We calculated volume per atom and density for 13 crystals of space group I4_1/amd. The method was PET-OMat-S. The program was UPET. The results are listed below. Unlike the other columns, the mean atomic mass needs no calculation. It is fixed by the formula.

| crystal | volume per atom (Å³) | density (g/cm³) | mean atomic mass (u) |
|---|---|---|---|
| Mo2N | 12.06 | 9.453 | 68.6 |
| InAlN2 | 10.86 | 6.491 | 42.5 |
| NaBiTe2 | 33.39 | 6.057 | 121.8 |
| ErVO4 | 13.46 | 5.800 | 47.0 |
| Li2AgSn2 | 21.60 | 5.522 | 71.8 |
| ZnCu2O4 | 11.56 | 5.263 | 36.6 |
| MnO2 | 10.87 | 4.426 | 29.0 |
| BaSi2 | 25.75 | 4.159 | 64.5 |
| Si2Sn | 25.08 | 3.860 | 58.3 |
| CaFe2S4 | 18.18 | 3.653 | 40.0 |
| ScPO4 | 10.80 | 3.587 | 23.3 |
| SrSi2 | 23.04 | 3.454 | 47.9 |
| BaLi4N2 | 15.20 | 3.014 | 27.6 |

The volume per atom ranges from 10.80 Å³ for ScPO4 to 33.39 Å³ for NaBiTe2. The volumes per atom mostly follow the mean atomic masses. A crystal with a higher mean atomic mass usually has a larger volume per atom. InAlN2 and BaLi4N2 run against this tendency. The mean atomic mass of InAlN2 is higher, at 42.5 u against 27.6 u. Yet its volume per atom is smaller, at 10.86 Å³ against 15.20 Å³. The tendency also fails for Mo2N and CaFe2S4. Mo2N has the higher mean atomic mass of the two, with 68.6 u compared to 40.0 u. Its volume per atom of 12.06 Å³ is nevertheless smaller than the 18.18 Å³ of CaFe2S4.